### Work function and net spin moment per atom of films with (110) faces

The table lists the work function and net spin moment per atom of 6 films with (110) faces, calculated with PBEsol in Quantum ESPRESSO 7.5.

```
crystal	crystal structure	film	work function (eV)	net moment per atom (μB)
Fe3Ni2(110)	C2/m	7.5 Å	4.48	1.916
VO2(110)	P4_2/mnm	9.6 Å	5.33	0.332
Mn2ZnNi(110)	P4/mmm	4.1 Å	4.58	2.061
Ti2GaCo3(110)	–	12 Å, Ga at the surface	4.88	0.056
TiMnGa2(110)	Pmmm	6.6 Å	4.49	0.604
NiCu2(110)	–	8 Å, Ni at the surface	4.63	0.121
```

Ti2GaCo3(110) shows the smallest net spin moment per atom, 0.056 μB, and Mn2ZnNi(110) the largest, 2.061 μB. The table shows a tendency for the work function to decrease as the net spin moment per atom increases. Compare VO2(110) with Ti2GaCo3(110): VO2(110) has the larger net spin moment per atom (0.332 μB versus 0.056 μB) but the larger work function (5.33 eV versus 4.88 eV). The 3 crystals that contain nickel have a mean net spin moment per atom of 1.366 μB, the others one of 0.331 μB.